Maximum zone-centre phonon frequency without LO shift, lattice parameter a and density across crystals with the rock-salt structure, computed values

This report covers 15 crystals with the rock-salt structure. Their maximum zone-centre phonon frequency without LO shift, lattice parameter a and density were obtained from WC calculations carried out with GPAW 26.7.0.

| crystal | max. phonon at Γ, no LO shift (cm⁻¹) | a (Å) | density (g/cm³) |
|---|---|---|---|
| CoH | 731.65 | 3.666 | 8.1 |
| VH | 1029.15 | 3.914 | 5.8 |
| LiH | 620.31 | 4.019 | 0.8 |
| NbN | 401.28 | 4.378 | 8.5 |
| NbC | 535.52 | 4.450 | 7.9 |
| HfN | 507.35 | 4.512 | 13.9 |
| HfC | 450.51 | 4.622 | 12.8 |
| NaH | 520.86 | 4.802 | 1.4 |
| CeO | 375.70 | 4.928 | 8.7 |
| NbP | 296.16 | 5.031 | 6.5 |
| LaO | 346.59 | 5.103 | 7.7 |
| CdS | 144.64 | 5.396 | 6.1 |
| PdTe | 143.07 | 5.510 | 9.3 |
| YSe | 212.65 | 5.692 | 6.0 |
| PbS | 71.53 | 5.896 | 7.8 |

In the lattice parameter a column the two ends are PbS and CoH: PbS has the largest lattice parameter a with 5.896 Å, and CoH the smallest lattice parameter a with 3.666 Å. There is a tendency in the table: a larger lattice parameter a mostly comes with a lower maximum zone-centre phonon frequency without LO shift. An example that breaks the trend is NaH, which has a larger lattice parameter a than NbN (4.802 Å and 4.378 Å) but a maximum zone-centre phonon frequency without LO shift that is higher (520.86 cm⁻¹ and 401.28 cm⁻¹). If we split the table into the 4 crystals that contain hydrogen and the rest, the mean lattice parameter a comes out at 4.100 Å and 5.047 Å respectively.